Data brief: density of states near the Fermi level and net spin moment per atom of crystals that contain tellurium

The table lists the density of states near the Fermi level and net spin moment per atom of 6 crystals that contain tellurium, calculated with LDA in FLEUR. The crystal structures had been relaxed with rVV10 before these calculations. Mean atomic masses were taken from the chemical formulas, not from the calculations.

| crystal | DOS within 0.2 eV of the Fermi level (states/eV per atom) | mean atomic mass (u) | net moment per atom (μB) |
|---|---|---|---|
| ReTeSe (P-3m1) | 1.13 | 131 | 0.00 |
| TiTeS (P-6m2) | 0.82 | 69 | 0.01 |
| TaReTeSe3 (P3m1) | 0.81 | 122 | 0.00 |
| FeTe (P4/nmm) | 0.88 | 92 | 1.00 |
| V2Ge2Te5 (P-3m1) | 0.91 | 98 | 0.45 |
| Re2TeS3 (P3m1) | 0.86 | 99 | 0.00 |

For V2Ge2Te5 the mean atomic mass was 98 u and the net spin moment per atom 0.45 μB. For Re2TeS3 the mean atomic mass was close, at 99 u, but the net spin moment per atom was 0.00 μB. Where the mean atomic mass was higher, the net spin moment per atom was usually smaller. FeTe and TiTeS went against this tendency. FeTe had the higher mean atomic mass (92 u against 69 u), yet its net spin moment per atom (1.00 μB) was larger than that of TiTeS (0.01 μB). The 3 crystals that contain rhenium had a mean net spin moment per atom of 0.00 μB. The others had a mean of 0.49 μB.